Each row of the table is one of 7 point defects in crystals that contain tin, and the columns give its maximum shift of a host atom, defect formation energy and maximum gap near the Fermi level. The numbers were calculated in CP2K with PBE.

| crystal | crystal structure | defect | max. shift of a host atom (Å) | defect formation energy (eV) | max. gap near the Fermi level (eV) |
|---|---|---|---|---|---|
| GeSnO4 | Pnc2 | Ge-on-Sn antisite, cell of 24 atoms | 0.15 | -0.005 | 0.4 |
| SnO2 | P4_2/mnm | H interstitial, cell of 25 atoms | 0.37 | 0.076 | 0.5 |
| PtSnSeS3 | Ima2 | Se-on-S antisite (next to 2 Pt and 1 Sn), cell of 24 atoms | 0.04 | 0.085 | 0.5 |
| CdSnF6 | R-3 | Cu interstitial, cell of 33 atoms | 0.15 | 2.007 | 0.5 |
| Hf3SnO8 | P-43m | O interstitial, cell of 25 atoms | 1.13 | 2.031 | 3.0 |
| HfSnO4 | Cmmm | Sn-on-Hf antisite, cell of 24 atoms | 0.02 | 6.600 | 1.8 |
| Hf2SiSnO8 | I-4m2 | Hf vacancy (8-fold site), cell of 23 atoms | 0.39 | 17.435 | 2.4 |

The O interstitial in Hf3SnO8 has the largest maximum gap near the Fermi level in the table, at 3.0 eV. The smallest maximum gap near the Fermi level belongs to the Ge-on-Sn antisite in GeSnO4, at 0.4 eV. As a rule, the defect formation energy is higher where the maximum gap near the Fermi level is larger. This is a tendency, not a strict law. The O interstitial in Hf3SnO8 and the Sn-on-Hf antisite in HfSnO4 go against this tendency. The O interstitial in Hf3SnO8 has the larger maximum gap near the Fermi level of the two (3.0 eV against 1.8 eV), yet its defect formation energy (2.031 eV) is lower than that of the Sn-on-Hf antisite in HfSnO4 (6.600 eV). The 3 crystals that contain hafnium have a mean maximum gap near the Fermi level of 2.4 eV. The others have a mean of 0.5 eV.